We calculate the degree of spin polarisation near the Fermi level and mean nearest-neighbour distance of 15 crystals that contain manganese with optB86b-vdW in VASP, and the table below gives the results. Unlike the other columns, the mean atomic mass follows directly from the formula.

\begin{tabular}{lrrrr}
\hline
crystal & structure & degree of spin polarisation (\%) & mean atomic mass (u) & mean nearest-neighbour distance (Å) \\
\hline
MnAu2 & I4/mmm & 5.85 & 149.63 & 2.7557 \\
MnPt & CsCl type & 42.49 & 125.01 & 2.6825 \\
MnPtSb & half-Heusler & 80.41 & 123.93 & 2.6798 \\
MnZn & CsCl type & 45.76 & 60.16 & 2.5644 \\
MnGaPt & P6\_3/mmc & 31.51 & 106.58 & 2.5598 \\
MnAl & CsCl type & 82.46 & 40.96 & 2.5347 \\
Mn3GaCo3Pb & P4mm & 54.37 & 77.32 & 2.5123 \\
Mn3GaCo3Sn & P4mm & 7.58 & 66.26 & 2.4792 \\
Mn3GaCo3Ge & P4mm & 6.53 & 60.50 & 2.4501 \\
MnNi2Si & Heusler & 29.97 & 50.10 & 2.4495 \\
MnFeCo6 & P4/mmm & 6.06 & 58.05 & 2.4476 \\
Mn3GaCo3Si & P4mm & 0.59 & 54.93 & 2.4090 \\
Mn2Co & Fmmm & 11.33 & 56.27 & 2.3824 \\
KMnCu3S4 & P-43m & 100.00 & 45.88 & 2.3163 \\
Mn3SnC & Pm-3m & 39.06 & 59.11 & 2.0957 \\
\hline
\end{tabular}

No clear tendency connects degree of spin polarisation near the Fermi level and mean atomic mass in the table. The degree of spin polarisation near the Fermi level ranges from 0.59 % for Mn3GaCo3Si to 100.00 % for KMnCu3S4. We split the table into the 6 crystals that contain cobalt and the others. The mean degree of spin polarisation near the Fermi level is 14.41 % for the first group and 50.83 % for the second. Down the group, the degree of spin polarisation near the Fermi level grows step by step: Mn3GaCo3Si 0.59 %, Mn3GaCo3Ge 6.53 %, Mn3GaCo3Sn 7.58 %, Mn3GaCo3Pb 54.37 %.